The table below collects the minimum direct gap and ionisation energy of 12 films that contain zirconium, all of them calculated with r2SCAN in the unnamed code.

```
crystal,crystal structure,film,minimum direct gap (eV),ionisation energy (eV)
ZrGeTe(100),P4/nmm,7.7 Å,0.36,4.60
ZrO2(100),P4_2/nmc,3.6 Å,4.18,6.43
ZrGe2O6(10-11),P-31m,12.4 Å,3.82,7.38
ZrGeO4(010),Cmmm,10.1 Å,1.32,7.17
Sr2ZrTiO6(100),I4/m,8.5 Å,3.36,6.26
ZrGeTe4(110),Cmc2_1,3.9 Å,1.49,5.25
ZrHfC2(10-10),R-3m,3.8 Å,0.64,3.65
Ba2ZrO4(100),I4/mmm,8.3 Å,3.31,3.92
ZrHfO4(100),P2_1,5.1 Å,4.06,7.63
Sr2ZrSnO6(100),P4/mbm,8.7 Å,2.92,6.21
ZrHf3O8(100),Cmmm,10.3 Å,3.15,7.21
SrZrO2(11-20),R3m,5.4 Å,0.19,2.70
```

The largest minimum direct gap in the table belongs to ZrO2(100) and the smallest to SrZrO2(11-20), the two values being 4.18 eV and 0.19 eV. A tendency can be seen between the two properties, in that a larger minimum direct gap usually comes with a higher ionisation energy. The tendency does not hold everywhere. Compared with ZrGeO4(010), Ba2ZrO4(100) has the larger minimum direct gap (3.31 eV against 1.32 eV) but an ionisation energy that is lower, 3.92 eV against 7.17 eV. The comparison of ZrO2(100) with ZrGe2O6(10-11) also runs against the trend. With a minimum direct gap of 4.18 eV, ZrO2(100) exceeds the 3.82 eV of ZrGe2O6(10-11) and thus has the larger minimum direct gap, but its ionisation energy (6.43 eV) is lower than the value of 7.38 eV obtained for ZrGe2O6(10-11). A similar minimum direct gap does not imply a similar ionisation energy, as Sr2ZrTiO6(100) and Ba2ZrO4(100) show: their minimum direct gaps of 3.36 eV and 3.31 eV nearly coincide, while their ionisation energies are 6.26 eV and 3.92 eV. Averaged over the 9 crystals that contain oxygen, the minimum direct gap comes to 2.92 eV, compared with 0.83 eV for the remainder.